**Calculated volume per atom and degree of spin polarisation near the Fermi level of crystals of space group P-4m2 that contain phosphorus**

In this exercise we work with 6 crystals of space group P-4m2 that contain phosphorus, whose volume per atom and degree of spin polarisation near the Fermi level were computed at the PBE level in VASP 6.6.1. Since PBE usually gives volumes slightly above the measured ones, its densities are slightly too low.

| crystal | volume per atom (Å³) | degree of spin polarisation (%) |
|---|---|---|
| Fe2PCl | 15.1 | 79.20 |
| TiAlP2 | 21.5 | 66.88 |
| Li2HfCoP2 | 16.3 | 63.77 |
| Co2PCl | 14.9 | 63.29 |
| Fe2CuAuP2 | 13.9 | 42.43 |
| Li2CrCoP2 | 13.9 | 21.35 |

As a rule, though not without exceptions, a larger volume per atom goes together with a higher degree of spin polarisation near the Fermi level in this table. Against the tendency, TiAlP2 combines a larger volume per atom than Fe2PCl (21.5 Å³ against 15.1 Å³) with a degree of spin polarisation near the Fermi level that is lower (66.88 % against 79.20 %).